# Sheets that contain sulfur: layer spacing, energy above the bulk and ionisation energy

Here we have 12 sheets that contain sulfur, and for each one the table lists the layer spacing, energy above the bulk and ionisation energy, which we calculated with r2SCAN+rVV10 in VASP 6.6.1.

| crystal | form | layer spacing (Å) | energy above the bulk (J/m²) | ionisation energy (eV) |
|---|---|---|---|---|
| GaInS2 | 2 layers | 7.90 | 0.26 | 6.5 |
| GeSnS3 | 2 layers | 7.10 | 0.34 | 5.7 |
| WS2 | 5 layers | 6.24 | 0.40 | 5.3 |
| CoSbS3 | 2 layers | 6.15 | 0.36 | 5.2 |
| CoPS3 | 2 layers | 6.04 | 0.07 | 5.0 |
| SnS2 | 3 layers | 5.98 | 0.28 | 7.1 |
| ZrSnS4 | 3 layers | 5.93 | 0.29 | 6.9 |
| ZrS2 | 2 layers | 5.89 | 0.30 | 6.8 |
| Ti3SnS8 | 2 layers | 5.82 | 0.33 | 6.4 |
| CoC2S2N2 | 2 layers | 5.76 | 0.28 | 5.1 |
| VSnS4 | 2 layers | 5.73 | 0.28 | 6.4 |
| PdS2 | 2 layers | 3.76 | 0.45 | 5.3 |

Among these crystals, PdS2 has the highest energy above the bulk, 0.45 J/m², while CoPS3 has the lowest, 0.07 J/m². Energy above the bulk and ionisation energy don't seem to be connected in any clear way for these crystals. The 3 crystals that contain cobalt have a mean energy above the bulk of 0.24 J/m², and the rest have one of 0.33 J/m².